# Volume per atom and density of crystals of space group Fm-3m

This brief covers 17 crystals of space group Fm-3m. Their volume per atom and density were calculated with PBE, run in the unnamed code.

| crystal | volume per atom (Å³) | density (g/cm³) |
|---|---|---|
| Ba7O | 52.4 | 3.9 |
| Ca6F | 41.9 | 1.5 |
| AgSiBr6 | 36.4 | 3.5 |
| CuSn3 | 23.9 | 7.3 |
| BiSe3 | 23.3 | 7.9 |
| WGe2 | 19.2 | 9.5 |
| Pt | 18.6 | 17.4 |
| NaS6 | 18.1 | 2.8 |
| BaAlC3N3 | 16.7 | 3.0 |
| Mg2AlCoC6N6 | 16.1 | 1.9 |
| SiS3 | 15.5 | 3.3 |
| TaSi3 | 15.3 | 7.2 |
| Cu | 14.3 | 7.4 |
| AlCu6 | 13.4 | 7.2 |
| LuBe3 | 12.7 | 6.6 |
| Mg8O7 | 10.4 | 3.3 |
| WB12 | 10.3 | 3.9 |

Values of density range from 1.5 g/cm³ for Ca6F to 17.4 g/cm³ for Pt. The volume per atom does not follow the density in any clear way here. Mean atomic mass over volume per atom gives the density. In u and Å³, the factor 1.6605 converts the result to g/cm³.

Slightly too large volumes, and hence slightly too low densities, are typical of PBE.